**Debye temperature and shear modulus of crystals of space group Pmm2**

We calculated the Debye temperature and shear modulus of 11 crystals of space group Pmm2 with GFN1-xTB, using tblite 0.8.0, and the results are collected in the table.

| crystal | elastic Debye temperature (K) | shear modulus (GPa) |
|---|---|---|
| GaInAsP | 260.8 | 25.32 |
| Si3Ge2SnC2 | 405.5 | 44.75 |
| Al3BAs2P2 | 424.8 | 38.46 |
| GaAl3As4 | 307.2 | 28.30 |
| Al4GaInAs4P2 | 308.6 | 27.55 |
| Al3In3AsP5 | 306.6 | 26.64 |
| B4PN3 | 1470.1 | 250.35 |
| Al8As7P | 333.2 | 28.74 |
| Ga4SbAs3 | 259.3 | 26.93 |
| Al5GaAs3P3 | 377.0 | 33.41 |
| Al5BAs6 | 342.2 | 31.98 |

The shear modulus spans from 25.32 GPa for GaInAsP up to 250.35 GPa for B4PN3. There is a tendency here: where the Debye temperature is higher, the shear modulus is mostly higher as well.

One exception is GaInAsP compared with Ga4SbAs3. Although the Debye temperature of GaInAsP is higher, at 260.8 K against 259.3 K, its shear modulus of 25.32 GPa is lower than the 26.93 GPa of Ga4SbAs3. Among the crystals, 3 contain boron. Their mean shear modulus is 106.93 GPa, whereas that of the others is 30.20 GPa.

Whether all of these crystals can be made is not something such calculations reveal. Some of them exist only on paper.